**The band gap and mean nearest-neighbour distance of films that contain aluminium**

Here we collect calculated values of the band gap and mean nearest-neighbour distance for 8 films that contain aluminium. Every value comes from PBEsol calculations run in VASP.

| crystal | crystal structure | film | band gap (eV) | mean nearest-neighbour distance (Å) |
|---|---|---|---|---|
| SrAl2Si2(11-20) | P-3m1 | 6.3 Å | 0.000 | 2.6062 |
| Mg2Al3CdCu2(001) | – | 14 Å, Cd at the surface | 0.000 | 2.5582 |
| AlCuAg(010) | Imm2 | 4.8 Å | 0.000 | 2.5568 |
| AlNi2Pt(110) | – | 8 Å, Pt at the surface | 0.000 | 2.4540 |
| AlGa2As2P(11-20) | P3m1 | 5.9 Å | 0.235 | 2.3942 |
| AlN(110) | rock salt | 8.6 Å | 1.048 | 1.9430 |
| AlGaInN3(001) | P2_1 | 9.8 Å | 1.614 | 1.9023 |
| Al2Ga2SiO8(001) | C2/m | 22.3 Å | 1.827 | 1.8049 |

There is a tendency, rather than a strict rule, for a larger band gap to accompany a smaller mean nearest-neighbour distance. The mean band gap is 1.225 eV among the 3 crystals that contain gallium and 0.210 eV among those that do not.